## Films that contain titanium: surface energy and mean nearest-neighbour distance

For this table we took 18 films that contain titanium and ran PBEsol calculations in VASP 6.6.1 to get their surface energy and mean nearest-neighbour distance.

```json
[
  {"crystal": "TiTaAl2(110)", "crystal structure": "Pmmm", "film": "4.6 Å", "surface energy (J/m²)": 2.002, "mean nearest-neighbour distance (Å)": 2.7384},
  {"crystal": "Ti2Zn(001)", "crystal structure": "I4/mmm", "film": "10.7 Å", "surface energy (J/m²)": 2.505, "mean nearest-neighbour distance (Å)": 2.7009},
  {"crystal": "Ti2AlMo(110)", "crystal structure": "Heusler", "film": "8.9 Å", "surface energy (J/m²)": 2.251, "mean nearest-neighbour distance (Å)": 2.6441},
  {"crystal": "TiW(100)", "crystal structure": "Cmmm", "film": "7.9 Å", "surface energy (J/m²)": 2.841, "mean nearest-neighbour distance (Å)": 2.6196},
  {"crystal": "Ti2SiGe(010)", "crystal structure": "C2/m", "film": "7.3 Å", "surface energy (J/m²)": 1.807, "mean nearest-neighbour distance (Å)": 2.6129},
  {"crystal": "ZrTiPt2Si2(100)", "crystal structure": "Pmn2_1", "film": "7.7 Å", "surface energy (J/m²)": 2.507, "mean nearest-neighbour distance (Å)": 2.4807},
  {"crystal": "TiSi(001)", "crystal structure": "Pnma", "film": "5.0 Å", "surface energy (J/m²)": 2.642, "mean nearest-neighbour distance (Å)": 2.4553},
  {"crystal": "Ti2GaSeS2(100)", "crystal structure": "C2", "film": "14.1 Å", "surface energy (J/m²)": 0.231, "mean nearest-neighbour distance (Å)": 2.4432},
  {"crystal": "TiAlCoNi(110)", "crystal structure": "P4mm", "film": "6.2 Å", "surface energy (J/m²)": 1.833, "mean nearest-neighbour distance (Å)": 2.4251},
  {"crystal": "TiSnS4(110)", "crystal structure": "Imma", "film": "12.5 Å", "surface energy (J/m²)": 0.329, "mean nearest-neighbour distance (Å)": 2.3943},
  {"crystal": "Ti2Ni2SiGe(100)", "crystal structure": "Pmn2_1", "film": "5.5 Å", "surface energy (J/m²)": 2.628, "mean nearest-neighbour distance (Å)": 2.3716},
  {"crystal": "Ti2SnBrN3(110)", "crystal structure": "P4/mmm", "film": "10.8 Å", "surface energy (J/m²)": -0.143, "mean nearest-neighbour distance (Å)": 2.1179},
  {"crystal": "HfTiN(010)", "crystal structure": "Cmmm", "film": "3.7 Å", "surface energy (J/m²)": 2.728, "mean nearest-neighbour distance (Å)": 2.0824},
  {"crystal": "TiWN2(10-10)", "crystal structure": "P-3m1", "film": "7.3 Å", "surface energy (J/m²)": 2.423, "mean nearest-neighbour distance (Å)": 2.0713},
  {"crystal": "Ti2N(100)", "crystal structure": "rutile", "film": "4.9 Å", "surface energy (J/m²)": 2.928, "mean nearest-neighbour distance (Å)": 2.0040},
  {"crystal": "TiB(001)", "crystal structure": "Pnma", "film": "4.5 Å", "surface energy (J/m²)": 3.315, "mean nearest-neighbour distance (Å)": 1.9594},
  {"crystal": "Ti3CN2(10-10)", "crystal structure": "P-3m1", "film": "5.2 Å", "surface energy (J/m²)": 3.385, "mean nearest-neighbour distance (Å)": 1.9233},
  {"crystal": "TiO2(010)", "crystal structure": "Pbcn", "film": "11.0 Å", "surface energy (J/m²)": 1.009, "mean nearest-neighbour distance (Å)": 1.8444}
]
```

Knowing the surface energy of a crystal in this set told us little about its mean nearest-neighbour distance. The largest mean nearest-neighbour distance in the table belonged to TiTaAl2(110) (2.7384 Å), and the smallest mean nearest-neighbour distance belonged to TiO2(010) (1.8444 Å).